**Density and mean nearest-neighbour distance across a set of crystals of three elements**

This section looks at 8 crystals of three elements. For each of them, the density and mean nearest-neighbour distance were calculated with AM05, using SIESTA.

```
crystal   structure  density (g/cm³)  mean nearest-neighbour distance (Å)
Hf2In2O7       C2/m             6.95                                1.990
TiGeO4        I-4m2             4.52                                1.921
Al5InAs6       P3m1             4.01                                2.482
Zr3NiSi4         Pm             5.73                                2.494
TaNbO4         Cmmm             8.01                                2.014
Ba2PtH6        Cmce             6.23                                2.096
TaVSe5         P2/m             5.45                                2.442
InCu9Sn2      P-6m2             8.70                                2.558
```

Knowing the density of a crystal here does not say much about its mean nearest-neighbour distance. Looking at the density, the two ends of the range are InCu9Sn2 with 8.70 g/cm³ and Al5InAs6 with 4.01 g/cm³.